**Table of maximum zone-centre phonon frequency without LO shift, elastic constant C11, elastic constant C12 and volume per atom for crystals of space group P6_3/mmc**

The following table gives maximum zone-centre phonon frequency without LO shift, elastic constant C11, elastic constant C12 and volume per atom for 16 crystals of space group P6_3/mmc. Each value is a calculated one. The method is PET-MAD-S 1.6, and the program is UPET.

| crystal | max. phonon at Γ, no LO shift (cm⁻¹) | C11 (GPa) | C12 (GPa) | volume per atom (Å³) |
|---|---|---|---|---|
| AlW2N | 599 | 441.40 | 203.48 | 12.570 |
| AlInS3 | 455 | 122.72 | 86.72 | 20.660 |
| NaAuSe | 162 | 101.43 | 78.46 | 23.016 |
| NaAuAs | 203 | 116.77 | 89.03 | 23.630 |
| AlW3C2 | 672 | 369.52 | 140.00 | 12.357 |
| CaInAs | 201 | 46.19 | 69.43 | 25.489 |
| HfTiSi | 323 | 229.81 | 104.89 | 16.684 |
| BaZrS3 | 374 | 76.19 | 30.51 | 25.760 |
| CaCuN | 288 | 191.95 | 108.21 | 13.384 |
| Ti2Al3C4 | 903 | 388.14 | 122.24 | 10.781 |
| Nb2BP | 598 | 321.17 | 96.12 | 14.169 |
| MgHfSi | 390 | 167.14 | 78.46 | 17.534 |
| BeInAs | 588 | 120.70 | 43.06 | 21.210 |
| AlCuO2 | 831 | 307.93 | 77.76 | 9.925 |
| TiNb2AlC2 | 669 | 366.10 | 98.79 | 13.034 |
| HfV4C3 | 698 | 277.12 | 203.87 | 11.216 |

Of all crystals here, HfV4C3 has the highest elastic constant C12, with 203.87 GPa. At the other end is BaZrS3, with 30.51 GPa. There is a trend between the elastic constant C11 and the elastic constant C12. Crystals with a higher elastic constant C11 mostly show a higher elastic constant C12. AlCuO2 and NaAuAs break the pattern. The elastic constant C11 is 307.93 GPa for AlCuO2 and 116.77 GPa for NaAuAs. The elastic constant C12 is 77.76 GPa for AlCuO2 and 89.03 GPa for NaAuAs, so that of AlCuO2 is lower. The 4 crystals that contain carbon have a mean elastic constant C12 of 141.22 GPa. The others have a mean of 88.84 GPa.